### Worked example: maximum atomic spin moment and formation energy for crystals that contain niobium

This exercise uses calculated data for 14 crystals that contain niobium. The table gives maximum atomic spin moment and formation energy, obtained with PBEsol in VASP 6.6.1.

| crystal | max. spin moment of an atom (μB) | formation energy (eV/atom) |
|---|---|---|
| GdNbO4 (C2/c) | 6.8 | -3.26 |
| Lu2TiNbO7 (Cm) | 0.4 | -3.20 |
| HfTiNb2O8 (Pmmm) | 0.2 | -2.99 |
| HfTiNbVO8 (Pm) | 1.6 | -2.96 |
| HfNb2VO8 (Cmmm) | 1.8 | -2.86 |
| TiNb2VO8 (Pmmm) | 1.4 | -2.71 |
| TaNb2VO8 (Pm) | 1.8 | -2.65 |
| NbVIr2O8 (Pm) | 1.2 | -1.74 |
| ZrNb4CrN6 (P3m1) | 2.1 | -1.22 |
| Nb2Cr3Mo3N8 (Pm) | 2.5 | -0.68 |
| NbMnGe (P-62m) | 0.9 | -0.39 |
| Sc2TaNbFe2Ru2 (P4mm) | 0.3 | -0.38 |
| NbMnNiIr (Pmm2) | 2.7 | -0.22 |
| NbVCo3Cu3 (P-4m2) | 0.9 | 0.06 |

The highest formation energy in the table belongs to NbVCo3Cu3, at 0.06 eV/atom. The lowest belongs to GdNbO4, at -3.26 eV/atom. Sorting by the maximum atomic spin moment does not put the formation energy in any clear order. The two quantities appear unrelated here. Consider only the 8 crystals that contain oxygen. Their mean formation energy comes to -2.80 eV/atom. The remaining crystals give a mean of -0.47 eV/atom.